## Ionisation energy, band gap and electron affinity for a set of films that contain oxygen

The values of ionisation energy, band gap and electron affinity below were calculated, not measured. They cover 13 films that contain oxygen and were obtained with PBE in Quantum ESPRESSO. These calculations start from structures already relaxed with PBEsol.

| crystal | crystal structure | film | ionisation energy (eV) | band gap (eV) | electron affinity (eV) |
|---|---|---|---|---|---|
| La2O3(0001) | P-3m1 | 12.1 Å | 5.5 | 4.11 | 1.36 |
| MgO(001) | – | 8 Å, Mg at the surface | 5.2 | 3.61 | 1.62 |
| Al2O3(0001) | R-3c | 8.7 Å | 6.6 | 4.85 | 1.74 |
| YIn3O6(0001) | – | 10 Å, Y at the surface | 3.7 | 1.91 | 1.82 |
| ZrHfO4(010) | P2_1/m | 5.2 Å | 5.3 | 3.00 | 2.34 |
| LiAlO2(001) | P4_12_12 | 14.1 Å | 6.3 | 3.94 | 2.36 |
| ZrO2(001) | P2_1/c | 5.2 Å | 7.1 | 3.99 | 3.09 |
| Sc2O3(0001) | P-3m1 | 16.7 Å | 6.9 | 3.75 | 3.13 |
| MgZnO2(11-20) | R-3m | 9.0 Å | 4.8 | 1.18 | 3.63 |
| ZrGeO4(100) | I-4m2 | 7.6 Å | 6.6 | 2.84 | 3.78 |
| ZnO(001) | rock salt | 17.1 Å | 5.1 | 0.88 | 4.21 |
| CdO(110) | zinc blende | 3.6 Å | 5.7 | 0.98 | 4.68 |
| HfGeO4(100) | Cmmm | 6.5 Å | 8.1 | 1.81 | 6.24 |

The largest band gap belongs to Al2O3(0001). The smallest belongs to ZnO(001). The electron affinity and the band gap tend to move in opposite directions.

Sc2O3(0001) and YIn3O6(0001) go against the tendency. The electron affinity is larger for Sc2O3(0001), at 3.13 eV against 1.82 eV. Its band gap is still larger, at 3.75 eV against 1.91 eV. ZrO2(001) and MgO(001) are another exception. ZrO2(001) has the larger electron affinity, at 3.09 eV against 1.62 eV. Yet its band gap is larger, at 3.99 eV against 3.61 eV.